# Table of crystals that contain platinum with their longitudinal speed of sound and Young's modulus

For 18 crystals that contain platinum, the table gives the longitudinal speed of sound and Young's modulus that SevenNet-0 calculations in SevenNet yield.

```
crystal         structure  longitudinal speed of sound (km/s)  Young's modulus (GPa)
NiPtRu2              P3m1                                 5.3                  180.9
MnFeNi9Pt            Amm2                                 5.2                  159.7
Al4Ni2PtRu           R-3m                                 5.2                   90.8
Al2CuPtRu2           P4mm                                 5.2                  107.8
Fe6Co2Ni3Pt            Pm                                 5.0                  142.6
Ni2PdPt            I4/mmm                                 4.7                  159.6
Mn3Ni2Pt3            P4mm                                 4.5                  104.4
Co6PdPt            P4/mmm                                 4.4                  131.5
FeNiPt               P3m1                                 4.4                  113.5
FeCoPt               Imm2                                 4.2                  128.1
AlCuPt               P3m1                                 4.2                   84.5
TiPtGe       half-Heusler                                 4.2                   61.9
Cu2AgPt              C2/m                                 3.9                  102.0
TaPt4                I4/m                                 3.9                  115.4
YZrPt2               Amm2                                 3.6                   61.1
AgAuPt2              Pmm2                                 3.5                   90.3
TiAu4Pt4               Cm                                 3.5                   74.8
HfPtBi               I4mm                                 3.0                   61.7
```

As a rule, the Young's modulus is higher where the longitudinal speed of sound is higher. Compare Al4Ni2PtRu with FeCoPt: the longitudinal speed of sound is 5.2 km/s for Al4Ni2PtRu and 4.2 km/s for FeCoPt, while the Young's modulus is 90.8 GPa and 128.1 GPa. So the crystal with the higher longitudinal speed of sound here has the lower Young's modulus. Another exception comes from Al2CuPtRu2 and Co6PdPt. The longitudinal speed of sound of Al2CuPtRu2 is higher (5.2 km/s versus 4.4 km/s), yet Al2CuPtRu2 has a lower Young's modulus than Co6PdPt, with 107.8 GPa compared with 131.5 GPa.